# Table of volume per atom, shear modulus and band gap for crystals that contain gallium

Using the unnamed code at the r2SCAN+D4 level, we calculated the volume per atom, shear modulus and band gap of 10 crystals that contain gallium. The results are tabulated below.

```
crystal      structure  volume per atom (Å³)  shear modulus (GPa)  band gap (eV)
Ga2TeSe          P-6m2                  27.7                 17.2          0.667
Ga4TeSe2S         P3m1                  25.3                 18.5          1.104
GaIn3As4         P-43m                  26.7                 32.4          0.274
GaInAs2          P-4m2                  25.2                 36.5          0.369
Ga3InAs4         P-43m                  23.8                 41.6          0.640
GaAlAs2            R3m                  22.6                 46.5          1.406
AlGaS3             R3c                  17.5                 47.9          2.079
GaAs       zinc blende                  22.5                 48.3          1.060
Ga4AsP3           Amm2                  20.6                 55.8          1.648
Al2GaInO6           R3                   9.7                110.9          4.052
```

Al2GaInO6 tops the table for shear modulus with 110.9 GPa, while Ga2TeSe comes last with 17.2 GPa. There is a broad tendency for a higher shear modulus to go with a smaller volume per atom. The tendency does not hold for GaIn3As4 and Ga4TeSe2S. The shear modulus is 32.4 GPa for GaIn3As4 and 18.5 GPa for Ga4TeSe2S, while the volume per atom is 26.7 Å³ and 25.3 Å³ respectively, so the volume per atom of GaIn3As4 is larger. The mean shear modulus is 68.4 GPa among the 3 crystals that contain aluminium and 35.8 GPa among the rest.